Point defects in crystals that contain sulfur: gap between filled and empty levels and outward shift of the neighbours

The table below lists the gap between filled and empty levels and outward shift of the neighbours of 10 point defects in crystals that contain sulfur, calculated with PBE in the unnamed plane-wave code.

```
crystal,crystal structure,defect,gap between filled and empty levels (eV),mean outward shift of neighbours (Å)
Na2AgBi3S6,C2/m,"Bi vacancy (site 1 of 2), cell of 23 atoms",0.000,0.1
HgS,P6_3mc,"Hg vacancy (site 3 of 3), cell of 35 atoms",0.000,-0.1
Cr2CdS4,spinel,"Cr-on-Cd antisite, cell of 28 atoms",0.000,-0.1
Zn3Cd3TeSe3S2,P31m,"Te-on-Cd antisite, cell of 36 atoms",0.021,0.1
LiAuS,Fddd,"S-on-Au antisite, cell of 24 atoms",0.021,0.2
KNaH2S2,Pm,"H vacancy (site 2 of 2), cell of 35 atoms",0.195,-0.1
Cd2Hg2SeS3,R3m,"Se vacancy, cell of 31 atoms",0.470,-0.3
Zn3CdTe2SeS,Cm,"Se-on-Te antisite, cell of 32 atoms",0.637,-0.1
MgZnSeS,P3m1,"Se vacancy (next to 4 Mg), cell of 47 atoms",1.230,-0.3
InTlP2S7,C2,"S vacancy (site 2 of 4), cell of 32 atoms",1.635,-0.3
```

In most cases a crystal with a larger outward shift of the neighbours than another has a smaller gap between filled and empty levels. One pair that goes against it is the Te-on-Cd antisite in Zn3Cd3TeSe3S2 (outward shift of the neighbours 0.1 Å, gap between filled and empty levels 0.021 eV) and the Hg vacancy in HgS (outward shift of the neighbours -0.1 Å, gap between filled and empty levels 0.000 eV). The Te-on-Cd antisite in Zn3Cd3TeSe3S2 has the larger outward shift of the neighbours, yet its gap between filled and empty levels is larger. Take one more pair, the S-on-Au antisite in LiAuS and the Cr-on-Cd antisite in Cr2CdS4. The outward shift of the neighbours is 0.2 Å for the S-on-Au antisite in LiAuS and -0.1 Å for the Cr-on-Cd antisite in Cr2CdS4, so the S-on-Au antisite in LiAuS has the larger outward shift of the neighbours. Still, the gap between filled and empty levels of the S-on-Au antisite in LiAuS (0.021 eV) is larger than that of the Cr-on-Cd antisite in Cr2CdS4 (0.000 eV).